The table below lists the effective hole mass and minimum direct gap of 11 crystals that contain indium, which I calculated with SCAN in GPAW. I did not relax the structures with the method used for these numbers. They were relaxed with PBEsol first. The mean atomic mass needs no calculation beyond the formula itself.

```
crystal	structure	mean atomic mass (u)	hole mass (mₑ)	minimum direct gap (eV)
Sc2InBiO6	Cm	51	1.743	3.01
ScInN2	Pm	47	0.619	2.05
In2BP3	I-4m2	56	0.198	0.58
GaIn5P6	P3m1	69	0.176	0.82
KInSe2	I4/mcm	78	0.821	2.27
NbInO4	C2/m	45	2.706	4.33
Al2InAs2P	P3m1	58	0.230	1.37
InB3P4	I-42m	34	0.264	0.83
Ga3In5Se8	C2	88	0.293	0.96
Sc2InN3	P-3m1	41	0.414	2.56
GaIn2As2P	Cm	80	0.085	0.45
```

I get the largest effective hole mass for NbInO4, at 2.706 mₑ, and the smallest effective hole mass for GaIn2As2P, at 0.085 mₑ. Sorting by effective hole mass roughly sorts by minimum direct gap too, since larger effective hole masses tend to come with larger minimum direct gaps. An exception is ScInN2: its effective hole mass is larger than that of Sc2InN3 (0.619 mₑ against 0.414 mₑ), yet its minimum direct gap is smaller (2.05 eV against 2.56 eV).